**Calculated mean nearest-neighbour distance, bulk modulus, density and elastic constant C13 for crystals of two elements**

This table covers 17 crystals of two elements. Their mean nearest-neighbour distance, bulk modulus, density and elastic constant C13 come from PBEsol calculations run in CP2K.

```
crystal	structure	mean nearest-neighbour distance (Å)	bulk modulus (GPa)	density (g/cm³)	C13 (GPa)
NbMo2	CdI2 type	2.747	247.1	9.76	193.81
NbN	I4_1md	2.218	334.3	8.19	154.56
VB2	P6/mmm	1.910	299.5	5.21	134.00
TaAs	P-62m	2.524	144.2	10.70	107.53
NiSe	P4_2/mmc	2.314	91.4	6.17	95.17
GaN	wurtzite	1.955	185.3	6.02	92.34
Ge3N4	P6_3/m	1.855	169.6	5.09	78.84
SiC2	P3m1	1.721	248.6	3.24	70.99
Si5C	P3m1	2.130	101.4	2.52	63.36
Si3Ge	P-4m2	2.381	83.4	3.09	53.94
Si5Sn	P3m1	2.394	75.8	3.17	37.54
Si11Ge3	R3m	2.374	84.8	2.98	36.18
SiSn	P-3m1	2.568	50.4	4.43	35.46
SnTe	R3m	3.185	43.8	6.28	32.70
SiGe	P6_3/mmc	2.385	76.5	3.82	29.89
BP	wurtzite	1.955	166.7	2.99	25.13
KN3	R-3m	1.600	17.2	1.66	15.37
```

The bulk modulus and the elastic constant C13 mostly rise together across the table. Compare BP with Si3Ge: the bulk modulus is 166.7 GPa against 83.4 GPa, while the elastic constant C13 is 25.13 GPa against 53.94 GPa, so BP has the lower elastic constant C13 despite the higher bulk modulus.